## Computed Debye temperature, longitudinal speed of sound and mean nearest-neighbour distance of crystals that contain germanium

This table collects calculated values of Debye temperature, longitudinal speed of sound and mean nearest-neighbour distance for 20 crystals that contain germanium. The calculations used rev-vdW-DF2 as implemented in CP2K.

| crystal | structure | elastic Debye temperature (K) | longitudinal speed of sound (km/s) | mean nearest-neighbour distance (Å) |
|---|---|---|---|---|
| GeSnTeSe | R3m | 210.43 | 3.354 | 2.89 |
| GeSe | R3m | 253.73 | 3.749 | 2.69 |
| GeSn | zinc blende | 238.96 | 3.872 | 2.70 |
| GeSn | wurtzite | 241.88 | 3.909 | 2.69 |
| GeSnS2 | R3m | 251.47 | 3.914 | 2.71 |
| Ge2SeS | Pm | 272.81 | 4.010 | 2.58 |
| PtGe2 | Pnnm | 274.88 | 4.094 | 2.54 |
| Si3Ge5Pb2 | I-4m2 | 264.75 | 4.128 | 2.53 |
| Ge4SeS3 | R3m | 286.30 | 4.172 | 2.58 |
| GeS | R3m | 314.31 | 4.457 | 2.57 |
| Ge2TeS | P4/mmm | 314.95 | 4.553 | 2.90 |
| Ge2SeS | R-3m | 358.28 | 4.965 | 2.78 |
| Ge3C | R3m | 387.63 | 5.277 | 2.16 |
| Sc3GaGe | Pm-3m | 351.11 | 5.348 | 2.71 |
| Si2GeSn | P-4m2 | 367.17 | 5.402 | 2.50 |
| SiGe | zinc blende | 449.72 | 6.242 | 2.43 |
| BaGeO3 | cubic perovskite | 562.80 | 6.456 | 2.16 |
| SrGeO3 | cubic perovskite | 645.97 | 7.185 | 2.09 |
| CaGeO3 | cubic perovskite | 728.92 | 8.095 | 2.05 |
| GeC3 | P-4m2 | 1052.62 | 10.329 | 1.73 |

The Debye temperature and the longitudinal speed of sound mostly rise together in this table. One exception is GeSe. Its Debye temperature of 253.73 K exceeds the 241.88 K of GeSn (wurtzite), but its longitudinal speed of sound (3.749 km/s) is lower than that of GeSn (wurtzite) (3.909 km/s).

For the 3 crystals that contain oxygen, the mean longitudinal speed of sound is 7.245 km/s. It is 4.810 km/s for all other crystals. The longitudinal speed of sound falls steadily in the series CaGeO3 8.095 km/s, SrGeO3 7.185 km/s, BaGeO3 6.456 km/s, in which one element descends its group.